Maximum zone-centre phonon frequency without LO shift, volume per atom and bulk modulus for a set of crystals with the zinc-blende structure

We report here the maximum zone-centre phonon frequency without LO shift, volume per atom and bulk modulus of 9 crystals with the zinc-blende structure. Each value comes from a PBE calculation run in SIESTA 5.4.2.

| crystal | max. phonon at Γ, no LO shift (cm⁻¹) | volume per atom (Å³) | bulk modulus (GPa) |
|---|---|---|---|
| InBi | 139.8 | 40.6 | 32.4 |
| AlSb | 308.5 | 30.6 | 49.0 |
| MgS | 332.0 | 23.6 | 54.4 |
| CdO | 330.3 | 17.0 | 96.3 |
| TaC | 628.6 | 14.1 | 230.4 |
| MgO | 476.2 | 12.4 | 107.4 |
| BP | 815.8 | 12.0 | 160.5 |
| SiC | 797.9 | 10.6 | 214.0 |
| BN | 1054.2 | 6.0 | 378.2 |

When the crystals are compared pairwise, the one with the larger volume per atom mostly has the lower maximum zone-centre phonon frequency without LO shift. Not every pair follows the rule. For MgS the volume per atom is 23.6 Å³ and for CdO it is 17.0 Å³, yet the maximum zone-centre phonon frequency without LO shift of MgS (332.0 cm⁻¹) is higher than that of CdO (330.3 cm⁻¹). The volume per atom ranges from 6.0 Å³ for BN to 40.6 Å³ for InBi.